Arsenic-doped crystals: maximum gap near the Fermi level, distance to the site's neighbours and change in volume per atom

The table lists maximum gap near the Fermi level, distance to the site's neighbours and change in volume per atom for 6 arsenic-doped crystals. All values were calculated with HSE06 in VASP 6.6.1.

| crystal | crystal structure | defect | max. gap near the Fermi level (eV) | mean distance to neighbours (Å) | change in volume (%) |
|---|---|---|---|---|---|
| Ba5Ta4O15 | P-3m1 | As-doped, cell of 24 atoms | 1.2 | 2.6008 | 10.15 |
| GeN2 | Pa-3 | As-doped, cell of 24 atoms | 1.4 | 2.0779 | 2.28 |
| ZnS | P6_3mc | As-doped, cell of 32 atoms | 1.4 | 2.5589 | 1.92 |
| MgTe | R3m | As-doped, cell of 42 atoms | 2.1 | 2.6900 | -0.72 |
| MgHgTe2 | I-42d | As-doped, cell of 40 atoms | 1.5 | 2.5731 | -1.13 |
| Mg2AlAgTe4 | I-42m | As-doped, cell of 40 atoms | 2.3 | 2.5617 | -1.56 |

Sorting by maximum gap near the Fermi level does not bring out any clear order in distance to the site's neighbours. Averaged over the 3 crystals that contain tellurium, the distance to the site's neighbours comes to 2.6083 Å. Over the others it comes to 2.4125 Å. The distance to the site's neighbours ranges from 2.0779 Å for As-doped GeN2 to 2.6900 Å for As-doped MgTe.